## Ionisation energy, minimum direct gap and electron affinity for a set of films that contain oxygen

Calculated with HSE06@PBE in GPAW, the ionisation energy, minimum direct gap and electron affinity of 13 films that contain oxygen are summarized in the following table. The crystal structures used here had previously been relaxed with r2SCAN.

| crystal | crystal structure | film | ionisation energy (eV) | minimum direct gap (eV) | electron affinity (eV) |
|---|---|---|---|---|---|
| Na3BiO4(100) | I-42m | 13.1 Å | 7.2 | 2.38 | 4.801 |
| ZrGeO4(001) | I4_1/a | 10.5 Å | 8.8 | 5.95 | 2.907 |
| Li2SiO3(110) | Cmc2_1 | 9.3 Å | 7.0 | 5.86 | 1.198 |
| GeO2(100) | rutile | 4.4 Å | 10.0 | 4.50 | 5.561 |
| YAuO2(10-10) | P6_3/mmc | 6.1 Å | 6.1 | 3.77 | 2.369 |
| HfSiO4(010) | Cmmm | 9.8 Å | 8.0 | 3.15 | 4.960 |
| Al4GeO8(001) | C2/m | 22.7 Å | 7.9 | 3.99 | 3.900 |
| MgZnO2(010) | Pmc2_1 | 16.8 Å | 6.5 | 3.47 | 3.040 |
| SrZrO3(001) | Pnma | 8.6 Å | 7.0 | 5.24 | 1.729 |
| BaO2(001) | I4/mmm | 16.9 Å | 5.7 | 4.02 | 1.701 |
| In2O3(0001) | R-3c | 12.1 Å | 7.3 | 2.68 | 4.667 |
| KBrO3(11-20) | R3m | 8.9 Å | 7.6 | 5.73 | 1.939 |
| LuYO3(11-20) | P3m1 | 5.5 Å | 5.2 | 3.88 | 1.516 |

There is a clear tendency for the ionisation energy to be higher in crystals whose electron affinity is larger. For Na3BiO4(100) and ZrGeO4(001), the trend does not hold: the electron affinity is 4.801 eV for Na3BiO4(100) and 2.907 eV for ZrGeO4(001), whereas the ionisation energy is 7.2 eV and 8.8 eV, respectively, so the ionisation energy of Na3BiO4(100) is lower. Separating the 3 crystals that contain germanium from the rest gives mean electron affinities of 4.123 eV and 2.792 eV, respectively.